### Log entry, films that contain tellurium: electron affinity, mean nearest-neighbour distance, band gap and surface energy

This table holds the electron affinity, mean nearest-neighbour distance, band gap and surface energy for 13 films that contain tellurium. None of it is measured: the numbers were computed with LDA, using VASP.

```json
[
  {"crystal": "Na2Te(111)", "crystal structure": "antifluorite", "film": "16.4 Å", "electron affinity (eV)": 2.19, "mean nearest-neighbour distance (Å)": 3.06, "band gap (eV)": 2.116, "surface energy (J/m²)": 0.2},
  {"crystal": "ZnCd2Hg3Te6(010)", "crystal structure": "Cm", "film": "6.7 Å", "electron affinity (eV)": 4.04, "mean nearest-neighbour distance (Å)": 2.69, "band gap (eV)": 1.367, "surface energy (J/m²)": 0.3},
  {"crystal": "GaInTe2(11-20)", "crystal structure": "R-3m", "film": "4.2 Å", "electron affinity (eV)": 4.98, "mean nearest-neighbour distance (Å)": 2.76, "band gap (eV)": 0.380, "surface energy (J/m²)": 0.3},
  {"crystal": "CdTe(10-10)", "crystal structure": "wurtzite", "film": "15.7 Å", "electron affinity (eV)": 4.30, "mean nearest-neighbour distance (Å)": 2.75, "band gap (eV)": 1.077, "surface energy (J/m²)": 0.3},
  {"crystal": "SnPbTe2(11-20)", "crystal structure": "R-3m", "film": "4.5 Å", "electron affinity (eV)": 3.96, "mean nearest-neighbour distance (Å)": 2.94, "band gap (eV)": 0.724, "surface energy (J/m²)": 0.3},
  {"crystal": "Cd2TeS(11-20)", "crystal structure": "P3m1", "film": "6.5 Å", "electron affinity (eV)": 4.12, "mean nearest-neighbour distance (Å)": 2.53, "band gap (eV)": 1.703, "surface energy (J/m²)": 0.3},
  {"crystal": "Zn2TeSe(11-20)", "crystal structure": "P3m1", "film": "8.2 Å", "electron affinity (eV)": 3.75, "mean nearest-neighbour distance (Å)": 2.42, "band gap (eV)": 1.925, "surface energy (J/m²)": 0.4},
  {"crystal": "MgCdTe2(11-20)", "crystal structure": "P3m1", "film": "6.8 Å", "electron affinity (eV)": 3.65, "mean nearest-neighbour distance (Å)": 2.73, "band gap (eV)": 2.139, "surface energy (J/m²)": 0.4},
  {"crystal": "ZnTe(11-20)", "crystal structure": "wurtzite", "film": "6.4 Å", "electron affinity (eV)": 3.80, "mean nearest-neighbour distance (Å)": 2.55, "band gap (eV)": 1.823, "surface energy (J/m²)": 0.4},
  {"crystal": "Ag2HgSiTe4(100)", "crystal structure": "I-42m", "film": "9.3 Å", "electron affinity (eV)": 4.96, "mean nearest-neighbour distance (Å)": 2.58, "band gap (eV)": 0.385, "surface energy (J/m²)": 0.5},
  {"crystal": "MgTe(10-10)", "crystal structure": "NiAs type", "film": "14.7 Å", "electron affinity (eV)": 4.61, "mean nearest-neighbour distance (Å)": 2.89, "band gap (eV)": 1.226, "surface energy (J/m²)": 0.6},
  {"crystal": "CaTe(110)", "crystal structure": "rock salt", "film": "8.9 Å", "electron affinity (eV)": 3.16, "mean nearest-neighbour distance (Å)": 3.02, "band gap (eV)": 1.398, "surface energy (J/m²)": 0.7},
  {"crystal": "Zr2TeSO2(100)", "crystal structure": "P2_1", "film": "17.4 Å", "electron affinity (eV)": 4.56, "mean nearest-neighbour distance (Å)": 2.25, "band gap (eV)": 0.963, "surface energy (J/m²)": 1.1}
]
```

Crystals with a larger electron affinity tend to have a smaller band gap, though this is a tendency and not a strict rule. For MgTe(10-10) and SnPbTe2(11-20) the rule breaks down. The electron affinity is 4.61 eV for MgTe(10-10) and 3.96 eV for SnPbTe2(11-20), while the band gap is 1.226 eV for MgTe(10-10) and 0.724 eV for SnPbTe2(11-20), so the band gap of MgTe(10-10) is larger.

A further exception comes from comparing Zn2TeSe(11-20) with CaTe(110). For electron affinity, Zn2TeSe(11-20) reaches 3.75 eV and CaTe(110) reaches 3.16 eV, so the electron affinity of Zn2TeSe(11-20) is larger. Even so, the band gap of Zn2TeSe(11-20) (1.925 eV) is larger than that of CaTe(110) (1.398 eV). Of all the entries, MgCdTe2(11-20) has the largest band gap, at 2.139 eV, and GaInTe2(11-20) has the smallest, at 0.380 eV.